### Table of Fermi velocity and density for crystals of space group P-6m2

Calculations with r2SCAN, performed in the unnamed plane-wave code, provide the Fermi velocity and density of the 6 crystals of space group P-6m2 tabulated below.

| crystal | mean Fermi velocity (×10⁵ m/s) | density (g/cm³) |
|---|---|---|
| BaAlGa | 3.3 | 4.32 |
| Al3Ag | 9.7 | 4.80 |
| Al2CuAg | 9.1 | 6.30 |
| TlBiS2 | 3.4 | 6.46 |
| HfAlC2 | 4.1 | 7.16 |
| Cu2SnSb | 8.7 | 8.03 |

Within this set, the density shows no evident dependence on the Fermi velocity. Among the entries, Al3Ag has the highest Fermi velocity, at 9.7 ×10⁵ m/s, and BaAlGa has the lowest Fermi velocity, at 3.3 ×10⁵ m/s.